Crystals of space group C2: mean nearest-neighbour distance and minimum optical phonon frequency

The table lists the mean nearest-neighbour distance and minimum optical phonon frequency of 7 crystals of space group C2. All values were calculated with PET-OMat-S in UPET.

| crystal | mean nearest-neighbour distance (Å) | min. optical phonon at Γ (cm⁻¹) |
|---|---|---|
| TiMoN2 | 2.09 | -173.7 |
| HfSiGe2O8 | 1.72 | 50.4 |
| Hf3Si3N8 | 1.80 | 51.1 |
| Sc2Cu2SeS3 | 2.38 | 55.7 |
| HfTi3Si4Ge4 | 2.59 | 80.1 |
| Al2Ga2P3Cl3 | 2.37 | 84.3 |
| TaWSi2Ge2 | 2.58 | 111.9 |

- HfTi3Si4Ge4 has the largest mean nearest-neighbour distance in the table, 2.59 Å. HfSiGe2O8 has the smallest mean nearest-neighbour distance, 1.72 Å.
- As a rule of thumb, a larger mean nearest-neighbour distance comes with a higher minimum optical phonon frequency in this table. Some crystals do not follow it.
- One exception is TiMoN2. It has a larger mean nearest-neighbour distance than HfSiGe2O8 (2.09 Å against 1.72 Å), but its minimum optical phonon frequency is lower (-173.7 cm⁻¹ against 50.4 cm⁻¹).

Negative entries in the phonon table mark imaginary frequencies. A structure with an imaginary frequency is not stable in the form given here.